### Computed minimum optical phonon frequency and Young's modulus of crystals of space group Cmcm

I calculated the minimum optical phonon frequency and Young's modulus of 14 crystals of space group Cmcm with PET-OMat-S in UPET 0.3.1. The results are in the table.

```json
[
  {"crystal": "TiV2C", "min. optical phonon at Γ (cm⁻¹)": 181.36, "Young's modulus (GPa)": 264.2},
  {"crystal": "MnFe2Co", "min. optical phonon at Γ (cm⁻¹)": 145.46, "Young's modulus (GPa)": 311.9},
  {"crystal": "HfTa2C3", "min. optical phonon at Γ (cm⁻¹)": 132.39, "Young's modulus (GPa)": 464.0},
  {"crystal": "CoRh", "min. optical phonon at Γ (cm⁻¹)": 126.59, "Young's modulus (GPa)": 236.1},
  {"crystal": "Fe3GeN", "min. optical phonon at Γ (cm⁻¹)": 108.98, "Young's modulus (GPa)": 161.4},
  {"crystal": "ScZr3N", "min. optical phonon at Γ (cm⁻¹)": 88.54, "Young's modulus (GPa)": 133.4},
  {"crystal": "ThAl4Co", "min. optical phonon at Γ (cm⁻¹)": 85.25, "Young's modulus (GPa)": 153.4},
  {"crystal": "FePd6Pt", "min. optical phonon at Γ (cm⁻¹)": 60.91, "Young's modulus (GPa)": 143.8},
  {"crystal": "BaNiSeO", "min. optical phonon at Γ (cm⁻¹)": 53.68, "Young's modulus (GPa)": 68.9},
  {"crystal": "LaSi6", "min. optical phonon at Γ (cm⁻¹)": 38.19, "Young's modulus (GPa)": 104.5},
  {"crystal": "Na9Ga4", "min. optical phonon at Γ (cm⁻¹)": 15.24, "Young's modulus (GPa)": 15.8},
  {"crystal": "TaSbO5", "min. optical phonon at Γ (cm⁻¹)": -144.63, "Young's modulus (GPa)": 109.2},
  {"crystal": "CoHSe2", "min. optical phonon at Γ (cm⁻¹)": -557.12, "Young's modulus (GPa)": 62.8},
  {"crystal": "CrHSe2", "min. optical phonon at Γ (cm⁻¹)": -715.48, "Young's modulus (GPa)": 56.9}
]
```

The Young's modulus is highest for HfTa2C3 (464.0 GPa) and lowest for Na9Ga4 (15.8 GPa). In most cases, the crystal with the higher minimum optical phonon frequency also has the higher Young's modulus. Compare TiV2C with HfTa2C3: minimum optical phonon frequency 181.36 cm⁻¹ against 132.39 cm⁻¹, Young's modulus 264.2 GPa against 464.0 GPa. The minimum optical phonon frequency of TiV2C is higher, and still its Young's modulus is lower. The same kind of exception occurs for BaNiSeO and TaSbO5. Although BaNiSeO has the higher minimum optical phonon frequency of the two (53.68 cm⁻¹ against −144.63 cm⁻¹), its Young's modulus is lower: 68.9 GPa against 109.2 GPa.

Read any negative phonon frequency in the table as imaginary. An imaginary frequency means the structure is not stable in this form.